This table gives the mean nearest-neighbour distance, density and formation energy for 13 crystals of space group C2/m. The values come from calculations with PBEsol+D3, done in SIESTA.

| crystal | mean nearest-neighbour distance (Å) | density (g/cm³) | formation energy (eV/atom) |
|---|---|---|---|
| Sb4Te3Se3 | 2.8949 | 6.336 | −0.1898 |
| Sb4Se3S3 | 2.7401 | 5.510 | −0.3317 |
| In4Se3S | 2.6073 | 5.409 | −0.5498 |
| BaSrCd4P4 | 2.7079 | 5.657 | −0.6465 |
| LiAsI4 | 2.8816 | 5.171 | −1.0095 |
| LiAsBr4 | 2.6595 | 4.434 | −1.1728 |
| Ca6Si2SO | 2.5047 | 2.463 | −1.3837 |
| MgCdCl4 | 2.5380 | 3.407 | −1.6516 |
| MgZnCl4 | 2.4650 | 3.097 | −1.7090 |
| Sr2Sb2S3O2 | 2.3367 | 4.837 | −1.8075 |
| SiSn3O8 | 1.9103 | 6.379 | −1.9197 |
| SiGe3O8 | 1.8326 | 5.679 | −1.9889 |
| Al2O3 | 1.7904 | 3.621 | −3.1161 |

- The mean nearest-neighbour distance and the formation energy tend to rise together. Where the mean nearest-neighbour distance is larger, the formation energy is mostly higher too.
- LiAsI4 and In4Se3S go against this tendency. The mean nearest-neighbour distance of LiAsI4 is larger, 2.8816 Å against 2.6073 Å. Yet its formation energy is lower, −1.0095 eV/atom against −0.5498 eV/atom.
- The mean nearest-neighbour distance of Sb4Te3Se3 is 2.8949 Å, the largest in the table. The mean nearest-neighbour distance of Al2O3 is 1.7904 Å, the smallest.